### Calculated net spin moment per atom and density of states near the Fermi level for crystals that contain lead

The table holds calculated net spin moment per atom and density of states near the Fermi level for 12 crystals that contain lead. All runs used PBEsol in GPAW.

| crystal | structure | net moment per atom (μB) | DOS within 0.2 eV of the Fermi level (states/eV per atom) |
|---|---|---|---|
| TiCuPbH6 | F-43m | 0.067 | 0.427 |
| InFePb | Ima2 | 0.687 | 0.855 |
| NbCrPb | P-62m | 0.667 | 0.845 |
| Fe3Pb2 | R-3m | 1.280 | 0.607 |
| VGe2Pb | P4/mmm | 0.382 | 0.531 |
| VMnPb2O6 | Pmm2 | 0.349 | 0.215 |
| V2SnPbO6 | Fm-3m | 0.063 | 0.345 |
| TaMnSi2Pb2 | C2/m | 0.542 | 0.596 |
| NbRuPb2O6 | I4/m | 0.099 | 0.336 |
| VPbO2 | R-3m | 0.446 | 0.998 |
| RuSnPb2O6 | I4/m | 0.201 | 0.456 |
| VPb3 | Pm-3n | 0.779 | 0.861 |

As a rule, the net spin moment per atom is larger where the density of states near the Fermi level is higher, with some exceptions. I note an exception in VPbO2 and Fe3Pb2. The density of states near the Fermi level is 0.998 states/eV per atom for VPbO2 and 0.607 states/eV per atom for Fe3Pb2, and the net spin moment per atom is 0.446 μB and 1.280 μB, so the net spin moment per atom of VPbO2 is smaller.

Fe3Pb2 and TaMnSi2Pb2 have nearly the same density of states near the Fermi level (0.607 states/eV per atom and 0.596 states/eV per atom), but clearly different net spin moments per atom: 1.280 μB and 0.542 μB. For the 5 entries that contain oxygen, the mean net spin moment per atom comes to 0.232 μB. For the others it is 0.629 μB. For net spin moment per atom, the range runs from 0.063 μB for V2SnPbO6 up to 1.280 μB for Fe3Pb2.